### Calculated mean nearest-neighbour distance, formation energy and band gap for crystals that contain tellurium

I calculated the mean nearest-neighbour distance, formation energy and band gap of 8 crystals that contain tellurium with r2SCAN, using VASP, and the values are collected in the table below.

| crystal | mean nearest-neighbour distance (Å) | formation energy (eV/atom) | band gap (eV) |
|---|---|---|---|
| Sr2MgTeO6 (P4/mmm) | 2.06 | -2.355 | 0.0 |
| LuTe (WC type) | 3.05 | -1.277 | 0.0 |
| Mg2TeSe (R-3m) | 2.82 | -1.187 | 1.0 |
| Cd2TeSe (R-3m) | 2.91 | -0.498 | 0.0 |
| Cd6Te5Se (Cmmm) | 2.95 | -0.422 | 0.0 |
| PtTe (P4_2/mmc) | 2.61 | -0.321 | 0.0 |
| Sn4Te2SeS (Pm) | 2.77 | -0.320 | 0.8 |
| Ag4TeS5 (I4/m) | 2.62 | -0.046 | 0.0 |

The spread in mean nearest-neighbour distance is set by LuTe, at 3.05 Å, and Sr2MgTeO6, at 2.06 Å. As far as I can tell, knowing the formation energy of a crystal in this set tells you little about its mean nearest-neighbour distance.